**Results for copper interstitials: defect formation energy, maximum gap near the Fermi level and maximum shift of a host atom**

The table lists the defect formation energy, maximum gap near the Fermi level and maximum shift of a host atom of 16 copper interstitials, all calculated with r2SCAN in VASP 6.6.1.

```
crystal    crystal structure                             defect  defect formation energy (eV)  max. gap near the Fermi level (eV)  max. shift of a host atom (Å)
CdO                 wurtzite  Cu interstitial, cell of 37 atoms                           1.2                               0.364                          1.088
RbH                rock salt  Cu interstitial, cell of 33 atoms                           2.1                               2.033                          0.898
CuP2                  P2_1/c  Cu interstitial, cell of 25 atoms                           2.3                               0.569                          0.747
NaTlO2                  R-3m  Cu interstitial, cell of 29 atoms                           2.3                               0.484                          0.689
ZnCdHgS3                P3m1  Cu interstitial, cell of 25 atoms                           1.6                               0.374                          0.661
YTlS2                   R-3m  Cu interstitial, cell of 29 atoms                           2.0                               1.786                          0.590
TaNbO5                  Immm  Cu interstitial, cell of 29 atoms                           2.1                               0.700                          0.537
Ca3PI3                I4_132  Cu interstitial, cell of 29 atoms                           2.3                               1.969                          0.367
PbS                rock salt  Cu interstitial, cell of 33 atoms                           1.5                               0.568                          0.305
GaCuS2                 I-42d  Cu interstitial, cell of 33 atoms                           2.9                               1.051                          0.203
MgZnCd4S6               P3m1  Cu interstitial, cell of 37 atoms                           2.4                               1.305                          0.190
Si4SnC5                  R3m  Cu interstitial, cell of 41 atoms                           5.5                               1.259                          0.124
Si5GeC6                 P3m1  Cu interstitial, cell of 49 atoms                           6.1                               2.213                          0.118
SiC                   P6_3mc  Cu interstitial, cell of 33 atoms                           6.7                               2.410                          0.111
SnC                   P6_3mc  Cu interstitial, cell of 33 atoms                           3.9                               0.846                          0.095
ThSO                  P4/nmm  Cu interstitial, cell of 25 atoms                           2.2                               1.184                          0.054
```

At the top of the maximum shift of a host atom range stands the Cu interstitial in CdO with 1.088 Å. At the bottom stands the Cu interstitial in ThSO with 0.054 Å. The defect formation energy and the maximum shift of a host atom tend to move in opposite directions. Where the defect formation energy is higher, the maximum shift of a host atom is mostly smaller. The Cu interstitial in CuP2 and the Cu interstitial in PbS go against this tendency. The Cu interstitial in CuP2 has the higher defect formation energy (2.3 eV against 1.5 eV), yet its maximum shift of a host atom, 0.747 Å, is larger than that of the Cu interstitial in PbS, 0.305 Å. Likewise, the Cu interstitial in GaCuS2 has a higher defect formation energy than the Cu interstitial in ThSO (2.9 eV against 2.2 eV), and still its maximum shift of a host atom is larger: 0.203 Å for the Cu interstitial in GaCuS2, 0.054 Å for the Cu interstitial in ThSO. The mean maximum shift of a host atom is 0.112 Å for the 4 crystals that contain carbon and 0.527 Å for the remaining ones.

The pure elements serve as the source and sink of atoms for the defect energies, and the defects carry no charge.